Data memo: surface energy and mean nearest-neighbour distance of films that contain chlorine

Scope: 9 films that contain chlorine. Quantities: surface energy and mean nearest-neighbour distance. Method: PET-MAD-S 1.6, run in UPET 0.3.1.

```
crystal,crystal structure,film,surface energy (J/m²),mean nearest-neighbour distance (Å)
Cs2HfCl6(111),Fm-3m,6.0 Å,0.08,2.70
Cs2TiCl6(111),Fm-3m,11.8 Å,0.08,2.63
CsTlICl(110),P4mm,10.5 Å,0.10,3.17
CsMgCl3(11-20),P6_3/mmc,11.2 Å,0.21,2.68
CuBiSCl2(100),Cmcm,8.0 Å,0.29,2.47
Ca2SbCl(11-20),P3m1,11.4 Å,0.54,2.84
Ca2ClF3(11-20),R3m,7.8 Å,0.60,2.29
ZrBN2Cl(100),I-4m2,5.9 Å,0.75,1.74
Ca2NCl(11-20),R-3m,5.4 Å,1.12,2.42
```

Sorting by mean nearest-neighbour distance shows a tendency: a larger mean nearest-neighbour distance is usually paired with a lower surface energy. The tendency does not hold for Ca2SbCl(11-20) and Cs2TiCl6(111). Although Ca2SbCl(11-20) has the larger mean nearest-neighbour distance, 2.84 Å against 2.63 Å, its surface energy of 0.54 J/m² is higher than the 0.08 J/m² of Cs2TiCl6(111).